This entry collects band gap, mean nearest-neighbour distance and density of 10 crystals that contain sulfur. We calculated everything with r2SCAN, using VASP. For the mean atomic mass, the formula is all we need, so it isn't a result of the calculations.

```json
[
  {"crystal": "Be4TeS7 (F-43m)", "band gap (eV)": 0.000, "mean nearest-neighbour distance (Å)": 2.12, "mean atomic mass (u)": 32.3, "density (g/cm³)": 2.7},
  {"crystal": "SrLi4CS (P-6m2)", "band gap (eV)": 0.624, "mean nearest-neighbour distance (Å)": 2.26, "mean atomic mass (u)": 22.8, "density (g/cm³)": 2.2},
  {"crystal": "GaAuS2 (R-3m)", "band gap (eV)": 0.975, "mean nearest-neighbour distance (Å)": 2.33, "mean atomic mass (u)": 82.7, "density (g/cm³)": 6.8},
  {"crystal": "K4HfCS6 (Imm2)", "band gap (eV)": 2.207, "mean nearest-neighbour distance (Å)": 2.38, "mean atomic mass (u)": 44.9, "density (g/cm³)": 2.6},
  {"crystal": "TlCuSeS (P-4)", "band gap (eV)": 0.000, "mean nearest-neighbour distance (Å)": 2.41, "mean atomic mass (u)": 94.7, "density (g/cm³)": 6.6},
  {"crystal": "NbAg3Te3S (R3m)", "band gap (eV)": 1.134, "mean nearest-neighbour distance (Å)": 2.54, "mean atomic mass (u)": 103.9, "density (g/cm³)": 5.5},
  {"crystal": "NbSnS2 (P6_3/mmc)", "band gap (eV)": 0.000, "mean nearest-neighbour distance (Å)": 2.56, "mean atomic mass (u)": 68.9, "density (g/cm³)": 5.4},
  {"crystal": "Hg2TeS (P3m1)", "band gap (eV)": 0.000, "mean nearest-neighbour distance (Å)": 2.64, "mean atomic mass (u)": 140.2, "density (g/cm³)": 7.6},
  {"crystal": "Hg3Te2S (P3m1)", "band gap (eV)": 0.000, "mean nearest-neighbour distance (Å)": 2.71, "mean atomic mass (u)": 148.2, "density (g/cm³)": 7.6},
  {"crystal": "Sb2TeS2 (I4/mmm)", "band gap (eV)": 0.000, "mean nearest-neighbour distance (Å)": 2.86, "mean atomic mass (u)": 87.0, "density (g/cm³)": 5.6}
]
```

There is a general tendency for a higher mean atomic mass to come with a larger mean nearest-neighbour distance. TlCuSeS and NbSnS2 don't fit this. The mean atomic mass of TlCuSeS is higher (94.7 u vs. 68.9 u), but its mean nearest-neighbour distance of 2.41 Å is smaller than the 2.56 Å of NbSnS2. The mean nearest-neighbour distance of Sb2TeS2 is largest in the table at 2.86 Å, while that of Be4TeS7 is smallest at 2.12 Å.